The densities of states near the Fermi level shown here for 17 crystals that contain indium were not measured but calculated, with PBEsol as implemented in SIESTA 5.4.2. The calculations used structures that had previously been relaxed with PBE. The mean atomic mass required no calculation of the crystal and was obtained from the formula alone.

```
crystal	structure	DOS within 0.2 eV of the Fermi level (states/eV per atom)	mean atomic mass (u)
La3In	Cu3Au type	1.374	132.9
Sc4GaIn	P-6m2	1.335	60.7
InNiAg	P6_3/mmc	0.543	93.8
In2Ni3	R-3m	0.513	81.1
InAuSeS	R3m	0.488	105.7
Ti3InN4	Pm-3m	0.484	39.3
In2PtBi2	C2/c	0.447	168.5
InAgSn	Cm	0.420	113.8
In4Au	Ccce	0.396	131.2
BaHfInGe2	Cmmm	0.387	115.2
ScNbInC	P6_3mc	0.352	66.2
In3Ni2	P-3m1	0.350	92.4
Zr4AlInC2	P-6m2	0.316	66.3
AlInSbN	R3m	0.246	69.4
AgInTe2	R3m	0.198	119.5
GaInSbP	R3m	0.149	84.3
In2CdSnO6	P-6m2	0.098	55.7
```

Of the crystals in the table, La3In had the highest density of states near the Fermi level, at 1.374 states/eV per atom, and In2CdSnO6 the lowest, at 0.098 states/eV per atom. The density of states near the Fermi level did not follow the mean atomic mass in any recognizable way among these crystals.